**Results for crystals with the cubic perovskite structure: band gaps**

The following table presents the band gaps of 14 crystals with the cubic perovskite structure, as calculated with PBEsol using VASP. The crystal structures used in these calculations had previously been relaxed with PBE. The mean atomic mass given in the table is not a result of the calculations. It follows directly from the chemical formula.

```
crystal  mean atomic mass (u)  band gap (eV)
RbMgF3                   33.4          6.728
CaHfO3                   53.3          3.588
CsCdF3                   60.5          3.077
BaZrO3                   55.3          3.048
CsPbF3                   79.4          2.824
PbZrO3                   69.3          2.209
CaTiO3                   27.2          1.813
CaSnO3                   41.4          1.337
SrSnO3                   50.9          0.855
BaHfS3                   82.4          0.604
BaSnO3                   60.8          0.347
CaVO3                    27.8          0.000
BaPbO3                   78.5          0.000
BaNbO3                   55.6          0.000
```

The mean atomic mass does not follow the band gap in any recognizable way across the crystals listed. The series CaSnO3 1.337 eV, SrSnO3 0.855 eV, BaSnO3 0.347 eV, in which one element is exchanged for heavier members of its group, shows a band gap that decreases at each step.